Calculated formation energy and density of states near the Fermi level for crystals that contain carbon

The table lists formation energy and density of states near the Fermi level for 11 crystals that contain carbon, calculated with PBEsol in GPAW 26.7.0. The mean atomic mass is not a calculated result. It follows from the formula.

| crystal | structure | formation energy (eV/atom) | mean atomic mass (u) | DOS within 0.2 eV of the Fermi level (states/eV per atom) |
|---|---|---|---|---|
| Ge2Pb3C | I-4m2 | 0.7826 | 129.81 | 0.3 |
| GeSnPb3C3 | P3m1 | 1.1484 | 106.12 | 0.2 |
| RuWCN | P6_3mc | 0.1784 | 77.73 | 0.6 |
| ZrTa2SiC4 | P3m1 | 0.0159 | 66.16 | 0.6 |
| Ru2SiC | P2_1 | 0.1115 | 60.56 | 0.3 |
| ZrNbSiC | R3m | −0.6367 | 56.06 | 0.7 |
| MgCo3C | Pm-3m | −0.0925 | 42.62 | 0.7 |
| Si3GeC2 | Imm2 | 0.1130 | 30.15 | 0.1 |
| Li2Ni2CS | P4mm | −0.2309 | 29.22 | 0.4 |
| MgGeB2C | Pmn2_1 | 0.3533 | 26.11 | 0.2 |
| Li2BC2 | I4/mmm | 0.8044 | 9.74 | 0.3 |

The formation energy is highest for GeSnPb3C3 and lowest for ZrNbSiC, at 1.1484 eV/atom and −0.6367 eV/atom. The density of states near the Fermi level tends to fall as the formation energy rises, with some exceptions. The comparison between Li2BC2 and Si3GeC2 breaks the pattern. The formation energy is 0.8044 eV/atom for Li2BC2 and 0.1130 eV/atom for Si3GeC2, but the density of states near the Fermi level of Li2BC2, 0.3 states/eV per atom, is higher than the 0.1 states/eV per atom found for Si3GeC2. The mean formation energy is 0.5993 eV/atom among the 4 crystals that contain germanium and 0.0214 eV/atom among the rest.